Calculated density of states near the Fermi level and Fermi velocity of crystals that contain carbon

The following table summarises the density of states near the Fermi level and Fermi velocity of 8 crystals that contain carbon, each calculated with LDA as implemented in Elk. The geometries entering these calculations come from a prior relaxation with PBEsol.

| crystal | structure | DOS within 0.2 eV of the Fermi level (states/eV per atom) | mean Fermi velocity (×10⁵ m/s) |
|---|---|---|---|
| Ti2CN | P-6m2 | 0.35 | 4.495 |
| TiVC2 | Pmmm | 0.55 | 4.156 |
| HfTaCN | P4/mmm | 0.31 | 9.040 |
| TaMoC2 | P-3m1 | 0.56 | 3.942 |
| Ti2SiC | P-6m2 | 0.38 | 4.036 |
| Si2GeC | P-4m2 | 0.22 | 5.117 |
| VC | rock salt | 0.55 | 4.786 |
| CrC | rock salt | 1.09 | 3.080 |

In most cases, a higher Fermi velocity goes together with a lower density of states near the Fermi level. VC is an exception to this trend: its Fermi velocity is higher than that of Ti2SiC (4.786 ×10⁵ m/s against 4.036 ×10⁵ m/s), yet its density of states near the Fermi level is higher (0.55 states/eV per atom against 0.38 states/eV per atom). At the two ends of the range in density of states near the Fermi level are CrC, with 1.09 states/eV per atom, and Si2GeC, with 0.22 states/eV per atom.